## Density and lattice parameter a of crystals of the WC type

We calculated the density and lattice parameter a of 11 crystals of the WC type with r2SCAN+rVV10. The calculations used VASP. The table gives the results. Mean atomic masses are taken from the formula alone.

```
crystal	density (g/cm³)	a (Å)	mean atomic mass (u)
BN	3.5	2.4700	12
VN	6.4	2.7260	32
MoN	9.1	2.8600	55
FeNi	8.6	2.4876	57
CoCu	9.1	2.4670	61
TiSe	6.2	3.4084	63
VSe	7.0	3.3038	65
TiNb	6.6	2.9057	70
NiMo	9.8	2.6648	77
ZrSe	7.1	3.5677	85
HfSe	11.2	3.5002	129
```

The lattice parameter a ranges from 2.4670 Å for CoCu to 3.5677 Å for ZrSe. The lattice parameter a largely follows the mean atomic mass. Crystals with a higher mean atomic mass mostly show a larger lattice parameter a. Compare CoCu with VN. The mean atomic mass of CoCu is higher, at 61 u against 32 u. But its lattice parameter a is smaller, at 2.4670 Å against 2.7260 Å. On average, the lattice parameter a is 3.4450 Å for the 4 crystals that contain selenium. For the rest, it is 2.6544 Å. In the series TiSe 3.4084 Å, ZrSe 3.5677 Å, HfSe 3.5002 Å, one element moves down its group. The lattice parameter a does not change in one direction.